Crystals that contain tantalum: volume per atom and formation energy

The values in the following table are the volume per atom and formation energy of 10 crystals that contain tantalum. I obtained them from PBEsol calculations carried out in GPAW 26.7.0. The mean atomic mass in the table is not a result of the calculations. It follows directly from the formula.

| crystal | structure | volume per atom (Å³) | mean atomic mass (u) | formation energy (eV/atom) |
|---|---|---|---|---|
| Ta5Ge3 | I4/mcm | 16.3 | 140.33 | -0.4179 |
| Hf4Ta5MoSi6 | P3 | 16.5 | 117.70 | -0.6391 |
| TaSiSb | P4/nmm | 17.9 | 110.27 | -0.3899 |
| Ta4GeC3 | P-43m | 16.0 | 104.06 | 0.1741 |
| Ta2SiC | R-3m | 13.8 | 100.50 | -0.4374 |
| Ta2NiPtSi4 | Pm | 14.5 | 91.00 | -0.4800 |
| Ti3Ta2Si | P6_3/mmc | 15.9 | 88.93 | -0.1827 |
| ScTaInC | P-6m2 | 16.3 | 88.18 | -0.6175 |
| Ta2CuAgS6 | Cmmm | 19.2 | 72.57 | -0.4111 |
| Li2Ta | Cmmm | 17.7 | 64.94 | 0.4525 |

In this table the volume per atom and the formation energy show no clear relation. The volume per atom ranges from 13.8 Å³ for Ta2SiC to 19.2 Å³ for Ta2CuAgS6.